## Films with (001) faces compared by density of states near the Fermi level, maximum atomic spin moment and work function

Using PBEsol as implemented in SIESTA 5.4.2, we obtain the density of states near the Fermi level, maximum atomic spin moment and work function of 6 films with (001) faces, shown in the table. We use crystal structures that were previously relaxed with PBE.

```
crystal,crystal structure,film,DOS within 0.2 eV of the Fermi level (states/eV per atom),max. spin moment of an atom (μB),work function (eV)
Ni(001),fcc,3.5 Å,1.84,0.725,4.941
Fe(001),bcc,7.1 Å,1.03,3.112,3.423
AlCo2Cu2(001),I4/mmm,7.3 Å,1.24,0.762,4.407
Fe2N(001),Pbcn,4.7 Å,1.06,2.382,3.694
MnCu5(001),P2/m,19.0 Å,0.44,3.567,4.769
Cr3Se4(001),C2/m,11.4 Å,0.40,3.617,4.820
```

The ranking by maximum atomic spin moment runs exactly counter to the ranking by density of states near the Fermi level throughout the table. The maximum atomic spin moment ranges from 0.725 μB for Ni(001) to 3.617 μB for Cr3Se4(001).